The volume per atom and net spin moment per atom of crystals of space group Fm-3m

This table covers 14 crystals of space group Fm-3m. For each, the volume per atom and net spin moment per atom were computed with PBE. VASP 6.6.1 was used.

```
crystal       volume per atom (Å³)  net moment per atom (μB)
Nb2Co21B6                     9.96                     0.647
Ta2Ni21B6                    10.00                     0.000
Sc2Ni21B6                    10.11                     0.000
Co12Ni8B6Sb3                 10.45                     0.468
Ba2NiMoO6                    13.31                     0.200
MnNi6S8                      14.22                     0.179
Ta6Zn15Co8                   14.31                     0.000
V6Co7Ge16                    14.31                     0.262
Zr6Al16Co7                   15.06                     0.066
Ba2CaIrO6                    15.17                     0.280
Ti6Fe16Sn7                   16.08                     0.868
Mn6Zn15Au8                   16.34                     0.751
ZrVF6                        17.18                     0.375
Zr9In14Fe6Co                 19.88                     0.000
```

At the top of the range in volume per atom stands Zr9In14Fe6Co, with 19.88 Å³. At the bottom stands Nb2Co21B6, with 9.96 Å³. The volume per atom and the net spin moment per atom are not related in any clear way here.